A computational survey of formation energy, density and mean nearest-neighbour distance in crystals that contain sulfur

This table collects SevenNet-0 results for the formation energy, density and mean nearest-neighbour distance of 11 crystals that contain sulfur. I performed the calculations with SevenNet. I list the mean atomic mass for reference. It follows from the chemical formula rather than from the calculations.

```
crystal,structure,formation energy (eV/atom),mean atomic mass (u),density (g/cm³),mean nearest-neighbour distance (Å)
ZnPt3SO5,Pm,-0.544,76.27,9.848,2.04
GaInTeS,Fmmm,-0.267,86.05,5.067,2.80
TiPbS3,P4mm,-0.924,70.25,4.730,2.42
CaCu2S2,P-3m1,-0.935,46.26,4.446,2.46
Ba3Zr2S7,I4/mmm,-1.877,68.24,4.137,2.72
GeSnSb4S8,Cm,-0.217,66.78,4.051,2.50
Na2TaNbS6,R3,-0.913,51.22,3.767,2.39
Sc2GaInS6,R3,-1.177,46.68,3.684,2.52
MgZn4S5,R3m,-0.925,44.61,3.565,2.37
Mg2ZnS3,P-3m1,-1.108,35.03,3.338,2.58
LiGaS2,Pna2_1,-1.027,35.20,2.841,2.33
```

I observe a tendency for the mean atomic mass to increase along with the density, with some exceptions. Compare CaCu2S2 and GeSnSb4S8. The density of CaCu2S2 is higher (4.446 g/cm³ against 4.051 g/cm³), but its mean atomic mass is lower (46.26 u against 66.78 u), contrary to the tendency. The atoms of GeSnSb4S8 occupy more room than those of CaCu2S2 (27.37 Å³ against 17.28 Å³ per atom). Because density is the mean atomic mass divided by the volume per atom, this is why GeSnSb4S8 is less dense, in spite of its heavier atoms. In terms of density, ZnPt3SO5 (9.848 g/cm³) and LiGaS2 (2.841 g/cm³) mark the two ends of the set.

Whether all of these crystals can actually be made is not addressed by the calculations, and some of them exist only on paper.